Calculated Poisson's ratio, elastic constant C11 and longitudinal speed of sound are tabulated for 6 crystals of space group P6/mmm that contain boron. Calculations were done with PET-OMAD-S in UPET 0.3.1.

```
crystal   Poisson's ratio  C11 (GPa)  longitudinal speed of sound (km/s)
MgTi3B8            0.1057      559.5                              10.992
YCo3B2             0.2754      363.4                               6.838
Hf3AlB8            0.1896      523.1                               7.009
LaYRu6B4           0.3261      325.1                               5.969
YB2                0.1518      329.1                               8.107
LuYCo6B4           0.2732      366.2                               6.408
```

MgTi3B8 has the highest longitudinal speed of sound in the table, at 10.992 km/s. LaYRu6B4 has the lowest, at 5.969 km/s. A tendency is seen: as the longitudinal speed of sound rises, the Poisson's ratio mostly falls. Against this trend, the Poisson's ratio of YCo3B2 (0.2754) is higher than that of LuYCo6B4 (0.2732), even though the longitudinal speed of sound of YCo3B2 (6.838 km/s) is higher than that of LuYCo6B4 (6.408 km/s).